Density of states near the Fermi level, degree of spin polarisation near the Fermi level and net spin moment per atom of crystals of four elements

10 crystals of four elements with their density of states near the Fermi level, degree of spin polarisation near the Fermi level and net spin moment per atom, calculated with WC in SIESTA. Prior structure relaxation: PBE. Whether each of these crystals can be made is not shown by such calculations, and some are known only on paper.

| crystal | structure | DOS within 0.2 eV of the Fermi level (states/eV per atom) | degree of spin polarisation (%) | net moment per atom (μB) |
|---|---|---|---|---|
| Na2CoNiAs2 | P-4m2 | 0.65 | 0.91 | 0.30 |
| ZrTaCoSi2 | I-4m2 | 0.70 | 1.89 | 0.33 |
| Mn2GaAg4Si | R-3m | 0.32 | 15.21 | 1.03 |
| Mn2GaAg4Sn | R-3m | 0.33 | 20.01 | 1.04 |
| Mn2GaAg4Pb | R-3m | 0.35 | 23.53 | 1.06 |
| Mn6AlGaC2 | P4/mmm | 0.80 | 39.15 | 0.85 |
| LuScTi2O6 | P-3m1 | 0.49 | 46.33 | 0.06 |
| MnFe2CoNi2 | P2/m | 0.72 | 48.46 | 1.99 |
| ZnFeNiSn | P4mm | 0.78 | 53.79 | 0.62 |
| BaCoSO | Cmcm | 0.56 | 83.40 | 0.75 |

Of all entries, MnFe2CoNi2 has the largest net spin moment per atom and LuScTi2O6 the smallest net spin moment per atom, with 1.99 μB and 0.06 μB. Between density of states near the Fermi level and net spin moment per atom there is no clear trend in these data.